### Calculated estimated Vickers hardness, formation energy, Debye temperature and longitudinal speed of sound of crystals of space group Imm2

Calculations with PET-OMat-S in UPET gave the estimated Vickers hardness, formation energy, Debye temperature and longitudinal speed of sound of 12 crystals of space group Imm2, which are collected in this table.

| crystal | estimated Vickers hardness (GPa) | formation energy (eV/atom) | elastic Debye temperature (K) | longitudinal speed of sound (km/s) |
|---|---|---|---|---|
| In3SbP2 | 4.00 | -0.1642 | 248 | 4.1 |
| Si3GeSn2 | 4.35 | 0.1393 | 293 | 4.8 |
| In3AsP2 | 4.44 | -0.2288 | 270 | 4.4 |
| In7As2P3N2 | 4.74 | -0.0403 | 280 | 4.5 |
| In5AsP3N | 4.87 | -0.0966 | 287 | 4.6 |
| AlGa2Sb2P | 4.93 | -0.2122 | 296 | 4.6 |
| AlIn4P5 | 5.16 | -0.3060 | 321 | 5.1 |
| Ga3SbAs2 | 5.29 | -0.2523 | 291 | 4.4 |
| SiGe9 | 6.72 | 0.0063 | 349 | 4.9 |
| Si5Sn | 7.36 | 0.0742 | 457 | 6.6 |
| GaInBP3 | 7.42 | -0.0838 | 424 | 6.0 |
| B3P2N | 27.56 | -0.3811 | 1176 | 11.8 |

Of the crystals in the table, B3P2N had the highest Debye temperature, at 1176 K, and In3SbP2 the lowest, at 248 K. The longitudinal speed of sound tended to follow the Debye temperature. Crystals whose Debye temperature was higher generally showed a higher longitudinal speed of sound. Ga3SbAs2 and In7As2P3N2 went against this. With a Debye temperature of 291 K, Ga3SbAs2 exceeded In7As2P3N2, at 280 K, yet the longitudinal speed of sound of Ga3SbAs2 was 4.4 km/s and thus lower than the 4.5 km/s of In7As2P3N2.